Crystals with the rutile structure: computed elastic constant C11, lattice parameter c and maximum zone-centre phonon frequency without LO shift

Collected here are the elastic constant C11, lattice parameter c and maximum zone-centre phonon frequency without LO shift of 11 crystals with the rutile structure, as obtained from PET-OMAD-S calculations in UPET.

```
crystal  C11 (GPa)   c (Å)  max. phonon at Γ, no LO shift (cm⁻¹)
RhO2         263.2  3.0784                                729.85
WO2          394.5  2.6748                                733.82
MgH2          71.0  3.0056                               1493.27
IrO2         322.1  3.1536                                773.84
RuO2         289.9  3.1006                                710.96
SiO2         401.3  2.6806                                910.68
GeO2         281.2  2.8839                                809.62
BeH2         100.2  2.3013                               1704.77
TiO2         241.0  2.9373                                782.60
OsO2         307.9  3.1828                                727.93
K2O           33.2  4.1775                                268.65
```

With 1704.77 cm⁻¹, BeH2 shows the highest maximum zone-centre phonon frequency without LO shift of the set, whereas K2O, at 268.65 cm⁻¹, shows the lowest maximum zone-centre phonon frequency without LO shift. In most cases, a crystal with a higher maximum zone-centre phonon frequency without LO shift has a smaller lattice parameter c. MgH2 and WO2 run against this tendency: the maximum zone-centre phonon frequency without LO shift of MgH2 is higher (1493.27 cm⁻¹ against 733.82 cm⁻¹), yet its lattice parameter c is larger (3.0056 Å against 2.6748 Å).